# Volume per atom, minimum optical phonon frequency and band gap of crystals that contain sulfur

The table below lists the volume per atom, minimum optical phonon frequency and band gap of 9 crystals that contain sulfur, calculated with r2SCAN in GPAW.

```
crystal             volume per atom (Å³)  min. optical phonon at Γ (cm⁻¹)  band gap (eV)
CdAu2SiS4 (I-42m)                 22.023                            −48.4           0.51
CoSbS (P2_13)                     16.539                            119.4           0.85
ZrSiS (P4/nmm)                    17.085                            131.1           0.00
Na2Mg3P2S (P4/mmm)                18.988                             96.5           0.00
Cd3Se2S (I-4m2)                   27.547                             39.9           1.14
PtS (P4_2/mmc)                    18.650                            107.8           0.70
MgAl2S4 (spinel)                  18.906                            140.0           2.98
NaCrS2 (R-3m)                     17.881                            149.2           1.76
CsKMgS2 (P-4m2)                   30.527                             34.4           2.51
```

The volume per atom is largest for CsKMgS2 and smallest for CoSbS, at 30.527 Å³ and 16.539 Å³ respectively. In general, the larger the volume per atom, the lower the minimum optical phonon frequency, although the trend is not strict. Compare MgAl2S4 and CoSbS: the volume per atom is 18.906 Å³ for MgAl2S4 and 16.539 Å³ for CoSbS, so MgAl2S4 has the larger volume per atom. Its minimum optical phonon frequency, however, is higher: 140.0 cm⁻¹ against 119.4 cm⁻¹. A phonon frequency reported as negative in the table is an imaginary frequency. We conclude that the structure cannot be stable in the form considered.